# Crystals that contain nitrogen: density, density of states near the Fermi level and volume per atom

The table holds density, density of states near the Fermi level and volume per atom for 10 crystals that contain nitrogen. The values come from PBE calculations run in GPAW 26.7.0. The mean atomic mass column follows directly from each formula.

| crystal | density (g/cm³) | DOS within 0.2 eV of the Fermi level (states/eV per atom) | mean atomic mass (u) | volume per atom (Å³) |
|---|---|---|---|---|
| Al3SbN2 (P3m1) | 4.07 | 0.202 | 38.5 | 15.70 |
| Cu2BrN (P-4m2) | 5.48 | 0.587 | 55.3 | 16.74 |
| InBAsN (R3m) | 5.84 | 0.041 | 53.6 | 15.25 |
| NbVN2 (Pmma) | 7.32 | 0.324 | 43.0 | 9.74 |
| Zr2TeN (Pmm2) | 7.33 | 0.582 | 81.0 | 18.35 |
| NbN (P6_3/mmc) | 8.19 | 0.691 | 53.5 | 10.84 |
| HfGeN2 (P4/mmm) | 9.67 | 0.354 | 69.8 | 11.98 |
| Hf2TiC2N (P-3m1) | 10.55 | 0.184 | 73.8 | 11.61 |
| Hf2TiCN2 (Imm2) | 10.79 | 0.325 | 74.1 | 11.41 |
| WMoN2 (P-6m2) | 12.64 | 0.443 | 77.0 | 10.11 |

The highest density in the table belongs to WMoN2 (12.64 g/cm³), the lowest to Al3SbN2 (4.07 g/cm³). As a rule, a higher mean atomic mass goes with a higher density, though not in every case. Compare Zr2TeN with Hf2TiC2N: mean atomic mass 81.0 u against 73.8 u, density 7.33 g/cm³ against 10.55 g/cm³. The mean atomic mass of Zr2TeN is higher, yet its density is lower. Density is mean atomic mass over volume per atom. For Zr2TeN the heavier atoms are outweighed by the larger volume per atom (18.35 Å³ against 11.61 Å³), so Zr2TeN is less dense than Hf2TiC2N. Likewise, Cu2BrN and NbVN2 do not follow the trend. Of the two, Cu2BrN has the higher mean atomic mass (55.3 u against 43.0 u), while its density, 5.48 g/cm³, is lower than the 7.32 g/cm³ of NbVN2. More room per atom (16.74 Å³ for Cu2BrN, 9.74 Å³ for NbVN2) makes Cu2BrN the less dense of the two, even though its atoms are heavier. Mean density: 10.34 g/cm³ for the 3 crystals that contain hafnium, 7.27 g/cm³ for the rest.